**Computed mean nearest-neighbour distance, electronic permittivity and formation energy for a set of crystals that contain zirconium**

Below are 12 crystals that contain zirconium with their mean nearest-neighbour distance, electronic permittivity and formation energy. All values were calculated with PBEsol using VASP 6.6.1.

```
crystal	structure	mean nearest-neighbour distance (Å)	electronic relative permittivity	formation energy (eV/atom)
ZrSi2N4	spinel	1.943	7.586	-1.1068
ZrHfTi2O8	P422	1.917	6.190	-3.3632
Zr3HfO8	I-42m	2.068	5.481	-3.5675
BaNaZrNbO6	F-43m	2.175	5.256	-3.0072
Zr2HfGeO8	I-4	1.939	5.124	-3.1534
Zr2GeSnO8	I-4	1.929	5.097	-2.6494
BaZrO3	I4/mcm	2.254	4.943	-3.4259
BaSrZr2O6	Imm2	2.195	4.812	-3.3937
ZrTiSi2N4O2	P1	1.717	4.811	-1.8333
BaSrZr2O6	Pmm2	2.217	4.776	-3.3800
BaSrZrHfO6	Cm	2.180	4.699	-3.4582
ZrSiGeSnO8	I-4m2	1.766	4.271	-2.4359
```

On the whole, as formation energy rises, mean nearest-neighbour distance falls, with some departures. The tendency fails for BaSrZr2O6 (Pmm2) and Zr3HfO8. Although BaSrZr2O6 (Pmm2) has the higher formation energy (-3.3800 eV/atom against -3.5675 eV/atom), its mean nearest-neighbour distance is larger (2.217 Å against 2.068 Å). Of all entries, BaZrO3 has the largest mean nearest-neighbour distance, at 2.254 Å, and ZrTiSi2N4O2 the smallest, at 1.717 Å.